### Table of elastic constant C33, elastic constant C13 and maximum zone-centre phonon frequency without LO shift for crystals of space group R-3m

The table below lists the elastic constant C33, elastic constant C13 and maximum zone-centre phonon frequency without LO shift of 17 crystals of space group R-3m, calculated with SevenNet-l3i5 in SevenNet.

```
crystal      C33 (GPa)  C13 (GPa)  max. phonon at Γ, no LO shift (cm⁻¹)
Cu2H3BrO3        86.16         55                                3301.4
Hf4VC5          447.73        148                                 697.3
AlInO2          303.55         52                                 567.5
Zr2NO           308.86        180                                 556.2
Na4LiF5          87.11         28                                 480.6
FePdSi4         179.12        119                                 408.0
CoNiW2Si2       272.39        120                                 378.8
InCuF4           86.51         54                                 371.1
RbBiO2           97.61         36                                 371.0
Ti4AlMo2Sn      221.37        126                                 368.0
Zr2Hf2TiS10      85.13         64                                 364.4
Al2Co3Cu3       316.56         98                                 325.8
SrHfP2          124.80         60                                 303.5
Al2Cu3Ag3       110.31         86                                 240.9
Pd3Bi2Se2       146.66         58                                 209.7
KInSe2           55.11         18                                 156.9
Zn2AuPtGe2       88.42         64                                 150.1
```

- The crystals Zr2NO and KInSe2 mark the two ends of the range in elastic constant C13, with 180 GPa and 18 GPa, respectively.
- As a rule, though not without exceptions, a higher elastic constant C13 is accompanied by a higher elastic constant C33.
- A counterexample is provided by Al2Cu3Ag3 and AlInO2. The former has the higher elastic constant C13, 86 GPa as opposed to 52 GPa, but the lower elastic constant C33, 110.31 GPa as opposed to 303.55 GPa.
- Another case of this kind concerns Zr2Hf2TiS10 and RbBiO2. The elastic constant C13 of Zr2Hf2TiS10, at 64 GPa, is higher than the 36 GPa found for RbBiO2. Nevertheless, its elastic constant C33 is lower, with 85.13 GPa compared with 97.61 GPa.
- Separating out the 3 crystals that contain indium gives a mean elastic constant C13 of 41 GPa for this subset and 89 GPa for the others.